Listed: 10 crystals that contain magnesium, with their formation energy, density of states near the Fermi level and maximum zone-centre phonon frequency without LO shift from PBEsol calculations in the unnamed plane-wave code. The mean atomic mass is not a calculated result. It follows from the formula.

\begin{tabular}{lrrrrr}
\hline
crystal & structure & formation energy (eV/atom) & DOS within 0.2 eV of the Fermi level (states/eV per atom) & mean atomic mass (u) & max. phonon at Γ, no LO shift (cm⁻¹) \\
\hline
MgHgBi & half-Heusler & -0.04 & 0.596 & 144.62 & 132.53 \\
Y3Mg2In & P-3m1 & -0.29 & 0.957 & 71.69 & 230.94 \\
Mg2SiPb & P6\_3/mmc & 0.34 & 0.519 & 70.97 & 231.54 \\
MgPd2Pt5 & I4/mmm & -0.32 & 1.012 & 151.57 & 299.35 \\
MgCu2 & cubic Laves & -0.14 & 0.416 & 50.47 & 314.41 \\
MgTiPt2 & P4/mmm & -0.90 & 0.594 & 115.58 & 315.07 \\
BaMgSi3 & I-4m2 & -0.23 & 0.333 & 49.18 & 333.46 \\
MgZr2P3Cl & P4/mmm & -1.07 & 0.317 & 47.88 & 352.06 \\
Mg3Sn2S2 & R-3m & -0.38 & 0.387 & 53.49 & 368.89 \\
MgCu3O4 & P4/mmm & -1.03 & 0.575 & 34.87 & 466.95 \\
\hline
\end{tabular}

Range of the formation energy: from −1.07 eV/atom for MgZr2P3Cl to 0.34 eV/atom for Mg2SiPb. Formation energy and maximum zone-centre phonon frequency without LO shift mostly run opposite: a higher formation energy usually means a lower maximum zone-centre phonon frequency without LO shift. MgCu2 and Y3Mg2In go against this. MgCu2 has the higher formation energy (−0.14 eV/atom against −0.29 eV/atom), yet its maximum zone-centre phonon frequency without LO shift is higher: 314.41 cm⁻¹ against 230.94 cm⁻¹.